## Density of states near the Fermi level and work function for films with (100) faces

VASP calculations with PBE gave the density of states near the Fermi level and work function of the 18 films with (100) faces tabulated below. Before these calculations, each structure was relaxed with PBEsol.

```
crystal              crystal structure                     film  DOS within 0.2 eV of the Fermi level (states/eV per atom)  work function (eV)
InPd3(100)                      I4/mmm                    4.1 Å                                                      0.604                4.68
RhGe(100)                         Pnma                    8.5 Å                                                      0.657                4.63
Rh5Ru(100)                        C2/m                   22.7 Å                                                      1.183                4.95
Co3Ru3Si3Ge2Sn(100)                  –  14 Å, Sn at the surface                                                      0.544                4.15
FeNi(100)                         C2/m                   16.2 Å                                                      0.952                4.88
WSiGe(100)                        I4mm                    4.9 Å                                                      0.475                4.78
MoSiGe(100)                       I4mm                    8.1 Å                                                      0.631                4.72
NiB(100)                          Cmcm                    8.7 Å                                                      0.402                4.94
GaPd2Sb(100)                         –   7 Å, Sb at the surface                                                      0.446                4.54
PdPtSi2(100)                    Pmn2_1                    5.3 Å                                                      0.422                4.67
TiSiGe(100)                       Fdd2                    7.3 Å                                                      0.791                3.97
ZrTiSn2(100)                    Pmn2_1                    8.5 Å                                                      0.844                3.85
Pd2SiGe(100)                    Pmn2_1                    5.2 Å                                                      0.400                4.49
TaNbAsP(100)                      Imm2                   10.1 Å                                                      0.488                4.68
NiSi(100)                         Pmmn                    5.9 Å                                                      0.367                4.88
TaMo(100)                         Cmmm                    6.4 Å                                                      1.748                3.92
W3Si5Ge(100)                      Fmm2                    9.1 Å                                                      0.543                4.35
AuSn2(100)                        Pbca                    3.5 Å                                                      0.457                4.39
```

In this table, the work function does not follow the density of states near the Fermi level in any clear way.